Distance to the site's neighbours and change in volume per atom across point defects in crystals that contain tantalum

I ran 9 point defects in crystals that contain tantalum through the unnamed code at the r2SCAN level. The table gives their distance to the site's neighbours and change in volume per atom.

| crystal | crystal structure | defect | mean distance to neighbours (Å) | change in volume (%) |
|---|---|---|---|---|
| Zr2TaSiC4 | P3m1 | P-doped, cell of 32 atoms | 1.950 | −0.1 |
| TaMoN | P4/nmm | Nb-doped, cell of 24 atoms | 2.231 | 0.1 |
| TaNb2N3 | P-6m2 | 8.33% O | 2.252 | 0.1 |
| Hf3TaNb2N6 | P3m1 | Zr-doped, cell of 48 atoms | 2.251 | 0.2 |
| HfTaNb4N6 | Amm2 | O-doped, cell of 24 atoms | 2.261 | 0.3 |
| TaSi2 | Fddd | 6.25% Zr | 2.895 | 0.7 |
| Ta3Pb | Pm-3n | Zr-doped, cell of 32 atoms | 3.143 | 0.8 |
| Ti3Ta3Al2C4 | P3m1 | 16.7% Ag | 2.447 | 0.9 |
| Ta3Nb2N5 | Amm2 | 10% S | 2.346 | 4.5 |

There is a rough trend. A larger distance to the site's neighbours mostly comes with a larger change in volume per atom. TaSi2 with 6.25% Zr and Ta3Nb2N5 with 10% S go against this. TaSi2 with 6.25% Zr has the larger distance to the site's neighbours of the two (2.895 Å against 2.346 Å), but its change in volume per atom is smaller: 0.7 % against 4.5 %.

The distance to the site's neighbours ranges from 1.950 Å for P-doped Zr2TaSiC4 to 3.143 Å for Zr-doped Ta3Pb. Group the crystals by whether they contain nitrogen. The 5 that do have a mean distance to the site's neighbours of 2.268 Å. The others come to 2.609 Å.